The table below lists density and Fermi velocity for 16 crystals of four elements, all calculated with PBEsol in GPAW.

| crystal | density (g/cm³) | mean Fermi velocity (×10⁵ m/s) |
|---|---|---|
| LuTaZnPt (P4mm) | 14.378 | 3.78 |
| ZrTaZnIr (P4mm) | 13.033 | 3.51 |
| InCuAgIr (Pmmm) | 12.932 | 6.79 |
| TiNiPtRu (P4mm) | 12.332 | 2.12 |
| MnNiRhPb (F-43m) | 11.727 | 3.99 |
| AlCoNiIr (Pmmm) | 11.615 | 2.50 |
| TaMoSnC (Pmm2) | 9.593 | 3.72 |
| HfMoSiN (R3m) | 9.551 | 3.08 |
| NbAlAgRu (I-4m2) | 8.822 | 3.19 |
| LaLuBiP (R3m) | 8.430 | 5.40 |
| AlGaNiRu (P4mm) | 8.408 | 5.26 |
| AlCdNiCu (F-43m) | 7.903 | 8.64 |
| CoPdSeO (R3m) | 7.829 | 1.98 |
| HgGeTeS (P4/mmm) | 7.600 | 6.95 |
| ZnHgSO (P3m1) | 7.345 | 1.96 |
| BaZrPI (R3m) | 5.711 | 2.16 |

- In this table, density and Fermi velocity don't appear to be related in any clear way.
- For ZnHgSO the Fermi velocity is 1.96 ×10⁵ m/s, the lowest in the set, whereas AlCdNiCu reaches 8.64 ×10⁵ m/s, the highest.
- The density of ZrTaZnIr (13.033 g/cm³) is close to that of InCuAgIr (12.932 g/cm³). Their Fermi velocity, however, is 3.51 ×10⁵ m/s and 6.79 ×10⁵ m/s respectively.

Keep in mind that some of these crystals exist only on paper, and calculations of this kind cannot tell whether each one can be made.